For this exercise we took 6 crystals with the spinel structure that contain oxygen and calculated their maximum atomic spin moments with HSE03, using the unnamed plane-wave code. The results are in the table. Before these calculations, the crystal structures had been relaxed with r2SCAN. The column with the mean atomic mass was taken from the formulas, not from the calculations.

```
crystal,max. spin moment of an atom (μB),mean atomic mass (u)
Fe2CoO4,4.06,33.52
Ga2CoO4,2.52,37.48
V2CoO4,2.52,32.12
Al2CoO4,2.50,25.27
LiMn2O4,2.20,25.83
LiCo2O4,0.31,26.97
```

Looking down the maximum atomic spin moment column, we found the largest value for Fe2CoO4 (4.06 μB) and the smallest for LiCo2O4 (0.31 μB). As a rule, a higher mean atomic mass went along with a larger maximum atomic spin moment in this table. The rule was a tendency, and it had exceptions. The trend did not hold for every pair. LiCo2O4 had the higher mean atomic mass (26.97 u against 25.27 u), yet its maximum atomic spin moment (0.31 μB) was smaller than that of Al2CoO4 (2.50 μB).